# Calculated volume per atom and density of crystals that contain nitrogen

The table below lists the volume per atom and density I have calculated so far for 13 crystals that contain nitrogen, using PBE in SIESTA 5.4.2.

```
crystal     structure  volume per atom (Å³)  density (g/cm³)
MoN            P6_3mc                10.151             8.99
ZrTi2Nb2N5         Cm                10.702             6.87
Nb2CN            Cmmm                11.131             7.90
ZrNbN2         P4/mmm                11.512             7.65
ScAl3N4         P-43m                11.664             3.24
ScInN2           R-3m                12.406             6.28
ZnCd2N2        I4/mmm                15.135             6.98
ScIn3N4          P3m1                15.978             5.79
AlGaAsN          P3m1                17.393             4.43
Al3Ga3P5N          Cm                19.423             3.27
Sr2BBrN2         R-3m                22.205             3.66
Sc3Te3N         P-62m                25.060             5.03
In4SbAs2N          Pm                27.585             5.60
```

I see a general tendency for a larger volume per atom to go with a lower density. I note an exception in In4SbAs2N compared with ScAl3N4: its volume per atom is larger (27.585 Å³ versus 11.664 Å³), while its density is higher (5.60 g/cm³ versus 3.24 g/cm³). In4SbAs2N is denser than ScAl3N4 even though it has the larger volume per atom. The reason is that its atoms are heavier on average: 93.1 u against 22.7 u. Since density is the mean atomic mass divided by the volume per atom, this accounts for the difference. The volume per atom ranges from 10.151 Å³ for MoN to 27.585 Å³ for In4SbAs2N. I split the table: the mean volume per atom is 11.115 Å³ for the 3 crystals that contain niobium and 17.700 Å³ for the remaining ones. Although ZrNbN2 (11.512 Å³) and ScAl3N4 (11.664 Å³) are nearly equal in volume per atom, they differ clearly in density, with 7.65 g/cm³ and 3.24 g/cm³ respectively.